**Calculated band gap, ionisation energy and electron affinity for films with (100) faces**

The table below lists the band gap, ionisation energy and electron affinity of 7 films with (100) faces, which I calculated with LDA in PySCF. All structures used here had already been relaxed with r2SCAN.

| crystal | crystal structure | film | band gap (eV) | ionisation energy (eV) | electron affinity (eV) |
|---|---|---|---|---|---|
| Si3Sn(100) | Pmn2_1 | 4.0 Å, H-capped | 2.03 | 5.091 | 3.063 |
| Al5As3P2(100) | I-4m2 | 4.0 Å | 2.07 | 5.857 | 3.792 |
| Pb7SeS6(100) | C2/m | 8.6 Å | 0.55 | 4.921 | 4.369 |
| ZrBN2Cl(100) | I-4m2 | 7.8 Å | 2.24 | 6.792 | 4.551 |
| Ag3PSe4(100) | Pmn2_1 | 11.8 Å | 0.73 | 5.391 | 4.666 |
| B3Sb2As(100) | Imm2 | 7.2 Å | 0.43 | 5.192 | 4.767 |
| Ag2S(100) | P4_32_12 | 8.9 Å | 0.84 | 5.698 | 4.862 |

I see a tendency for the band gap to follow the ionisation energy: where the ionisation energy is higher, the band gap is mostly larger too. An example against the trend: Ag3PSe4(100) has a higher ionisation energy than Si3Sn(100), 5.391 eV compared with 5.091 eV, and still a smaller band gap, 0.73 eV compared with 2.03 eV. The band gap ranges from 0.43 eV for B3Sb2As(100) to 2.24 eV for ZrBN2Cl(100).